Comparison of sheets that contain sulfur by layer spacing and mean nearest-neighbour distance

Calculated values of layer spacing and mean nearest-neighbour distance for 9 sheets that contain sulfur are collected in the table. All calculations used rev-vdW-DF2 and were run in VASP 6.6.1.

```
crystal,form,layer spacing (Å),mean nearest-neighbour distance (Å)
SnBiSbS4,"parallel, S over S",13.6082,2.783
GaInS2,"parallel, S over a hollow",8.0035,2.450
Hf2TiS6,2 layers,5.7862,2.478
CoSO,2 layers,4.6291,2.023
NiSO,2 layers,3.8911,1.940
TiSeS,3 layers,5.8900,2.461
GeSb2Te2S2,2 layers,13.1345,2.833
GeSnS2,4 layers,5.4538,2.510
CdSnSeS,4 layers,7.9142,2.620
```

- Crystals with a larger mean nearest-neighbour distance tend to have a larger layer spacing as well.
- One departure from this trend concerns GeSnS2 and GaInS2. Although the mean nearest-neighbour distance of GeSnS2 is larger (2.510 Å versus 2.450 Å), its layer spacing is smaller (5.4538 Å versus 8.0035 Å).
- GeSb2Te2S2 has the largest mean nearest-neighbour distance in the table, at 2.833 Å, and NiSO the smallest, at 1.940 Å.